**C-axis product of resistivity and mean free path and basal-plane Drude plasma energy for a set of crystals of space group P-3m1**

The c-axis product of resistivity and mean free path and basal-plane Drude plasma energy given here for 6 crystals of space group P-3m1 were calculated, with PBE as the method and GPAW as the code. The mean atomic mass is listed for reference and follows from the formula, not from any calculation.

```
crystal   c-axis product of resistivity and mean free path (×10⁻¹⁶ Ω m²)  basal-plane Drude plasma energy (eV)  mean atomic mass (u)
HfTaC2                                                              14.0                                 4.916                  95.9
Al3RhIr2                                                            19.6                                 4.565                  94.7
TaMoC2                                                               9.7                                 5.023                  75.2
TaNbC2                                                               8.3                                 4.255                  74.5
SrAl2Ge2                                                           198.0                                 1.801                  57.4
SrAl2Si2                                                           188.2                                 1.885                  39.6
```

The largest c-axis product of resistivity and mean free path belongs to SrAl2Ge2, at 198.0 ×10⁻¹⁶ Ω m². The smallest belongs to TaNbC2, at 8.3 ×10⁻¹⁶ Ω m². As a rule, the c-axis product of resistivity and mean free path tends to be smaller where the basal-plane Drude plasma energy is higher. An example that does not fit is HfTaC2, whose basal-plane Drude plasma energy (4.916 eV) is higher than that of TaNbC2 (4.255 eV), although its c-axis product of resistivity and mean free path (14.0 ×10⁻¹⁶ Ω m²) is larger than that of TaNbC2 (8.3 ×10⁻¹⁶ Ω m²). Averaged over the 3 crystals that contain tantalum, the c-axis product of resistivity and mean free path is 10.7 ×10⁻¹⁶ Ω m². For the rest it is 135.3 ×10⁻¹⁶ Ω m².